This table collects 15 crystals that contain aluminium. Their elastic constant C11, elastic constant C13, volume per atom and elastic constant C33 were calculated with MACE at the MACE-MPA-0 level.

```
crystal             C11 (GPa)  C13 (GPa)  volume per atom (Å³)  C33 (GPa)
AlInSbN (P3m1)             75         48                  22.3      122.3
AlGaIn2Se6 (P-6m2)         78         32                  25.2       97.8
LaAl2BiO6 (P-3m1)         113        140                  13.4      279.6
AlGa4InP6 (R3)            133         44                  21.9      166.6
Al4GaAs4P (R3m)           140         50                  22.9      151.0
Sc2AlCo (P4/mmm)          145         69                  17.2      119.2
SrNbAl2O6 (P-3m1)         164        130                  12.1      306.6
Al2Ni3Cu (P4/mmm)         181        144                  11.8      205.1
Ti2Al3Co (P4mm)           191        120                  14.8      150.8
Al2Co2Cu (P3m1)           196         61                  13.4      264.9
Mn3Al5Ag2 (P4/mmm)        201         91                  14.6      125.9
Al8C4S3O (R3m)            219         31                  15.1      118.9
Hf4AlCdC2 (P-6m2)         245         67                  17.1      209.6
TiAlPt2 (P4/mmm)          249        168                  14.9      338.9
Sc2Al2InN5 (R-3m)         395        100                  10.6      390.9
```

On the whole, volume per atom and elastic constant C13 move in opposite directions here: a larger volume per atom usually comes with a lower elastic constant C13. One exception is TiAlPt2. Its volume per atom is larger than that of Sc2Al2InN5 (14.9 Å³ against 10.6 Å³), yet its elastic constant C13 is higher (168 GPa against 100 GPa). Although Al8C4S3O and TiAlPt2 match closely in volume per atom, at 15.1 Å³ and 14.9 Å³, they differ clearly in elastic constant C13, at 31 GPa and 168 GPa. Of the crystals in the table, 3 contain gallium. Their mean volume per atom is 23.3 Å³, while the rest average 14.8 Å³. At the upper end of the volume per atom range is AlGaIn2Se6, with 25.2 Å³. At the lower end is Sc2Al2InN5, with 10.6 Å³.